# Computed electron affinity and band gap for a set of films with (001) faces

Calculations with vdW-DF-C09 in SIESTA 5.4.2 supply the electron affinity and band gap of the 7 films with (001) faces shown below.

```
crystal        crystal structure                     film  electron affinity (eV)  band gap (eV)
RbAg2Br3(001)                  –  10 Å, Ag at the surface                   5.112          1.426
LiBeAs(001)               P4/nmm                    6.1 Å                   1.736          1.445
NaClO3(001)               P2_1/m                    6.2 Å                   1.657          4.974
RbK2Br3(001)                   –   10 Å, K at the surface                   1.197          4.496
RbBr(001)                      –  10 Å, Rb at the surface                   0.897          4.630
CsCl(001)              rock salt                   10.3 Å                   0.400          5.129
Cs2RbBr3(001)                  –  10 Å, Cs at the surface                   0.367          4.773
```

Of the crystals in the table, RbAg2Br3(001) has the largest electron affinity, at 5.112 eV, and Cs2RbBr3(001) the smallest, at 0.367 eV. Taken as a whole, the table shows a smaller electron affinity for crystals whose band gap is larger. Compare NaClO3(001) and RbBr(001): the band gap is larger for NaClO3(001) (4.974 eV against 4.630 eV), whereas the electron affinity of NaClO3(001) is larger (1.657 eV against 0.897 eV). This does not follow the tendency. With respect to band gap, RbAg2Br3(001) and LiBeAs(001) are almost alike, at 1.426 eV and 1.445 eV. With respect to electron affinity, they are not: 5.112 eV against 1.736 eV.